Calculated minimum direct gaps of crystals of four elements

With CAM-B3LYP in VASP 6.6.1, the minimum direct gaps were calculated for 11 crystals of four elements. The table collects the results. For the crystal structures, a prior relaxation with r2SCAN was used. The mean atomic mass is not a result of the calculations. It follows directly from the chemical formula.

| crystal | minimum direct gap (eV) | mean atomic mass (u) |
|---|---|---|
| ZnAlPS (R3m) | 5.92 | 39 |
| In3SbAsP (Cm) | 2.58 | 95 |
| Al4CdAs4S (R3m) | 5.85 | 55 |
| Cu2HgSnSe4 (I-42m) | 2.59 | 95 |
| ZrHf2TiO8 (C2/m) | 7.27 | 52 |
| Cd3HgTe2Se2 (P3m1) | 2.85 | 119 |
| AlGaIn2O6 (P-6m2) | 7.09 | 42 |
| Al2InSbP2 (Imm2) | 3.59 | 59 |
| Al4CdAs4Te (R3m) | 5.04 | 65 |
| GaAg2BiS4 (I-42m) | 4.39 | 78 |
| Al4CdAs4Se (R3m) | 5.84 | 60 |

Of all entries, ZrHf2TiO8 has the largest minimum direct gap (7.27 eV) and In3SbAsP the smallest (2.58 eV). Crystals with a larger minimum direct gap mostly have a lower mean atomic mass, though not every pair follows this. Not every pair follows this. ZrHf2TiO8 has a larger minimum direct gap than ZnAlPS, 7.27 eV against 5.92 eV, yet its mean atomic mass is higher: 52 u against 39 u. Likewise, Al4CdAs4Te has a larger minimum direct gap than Al2InSbP2 (5.04 eV and 3.59 eV, respectively), while its mean atomic mass is higher than that of Al2InSbP2 (65 u against 59 u). In the series Al4CdAs4S 5.85 eV, Al4CdAs4Se 5.84 eV, Al4CdAs4Te 5.04 eV, only one element changes, moving down its group, and the minimum direct gap falls step by step.